# Crystals of space group Fm-3m: net spin moment per atom, density and lattice parameter a

Calculations with LDA, performed in the unnamed plane-wave code, provide the net spin moment per atom, density and lattice parameter a of the 14 crystals of space group Fm-3m tabulated below. These calculations do not establish that each of the crystals can be prepared, and some have so far been described only on paper.

```
crystal    net moment per atom (μB)  density (g/cm³)  a (Å)
La2TiVO6                       0.10            6.928  7.681
La2MnCoO6                      0.40            7.637  7.514
Gd2MnRuO6                      1.77            8.710  7.559
La2MnFeO6                      0.56            7.490  7.546
Y2MnRuO6                       0.39            6.673  7.535
MnPt6O8                        0.18           12.857  8.876
MnNi6O8                        0.23            6.851  8.035
La2MnRuO6                      0.39            7.810  7.666
AlFe3                          1.27            7.450  5.577
MnZn6O8                        0.20            6.517  8.369
La2TiMnO6                      0.10            7.201  7.604
BaLaFe2O6                      0.62            7.305  7.606
La2CoRuO6                      0.36            7.872  7.665
MnCu6O8                        0.15            6.793  8.201
```

Taken as a group, the 3 crystals that contain iron have a mean net spin moment per atom of 0.82 μB, against 0.39 μB for the rest of the table. Ordering the crystals by net spin moment per atom shows that the lattice parameter a mostly runs the other way. Those with a larger net spin moment per atom usually have a smaller lattice parameter a. A counterexample is provided by MnNi6O8 and La2TiMnO6. The former has the larger net spin moment per atom, 0.23 μB as opposed to 0.10 μB, but the larger lattice parameter a, 8.035 Å as opposed to 7.604 Å.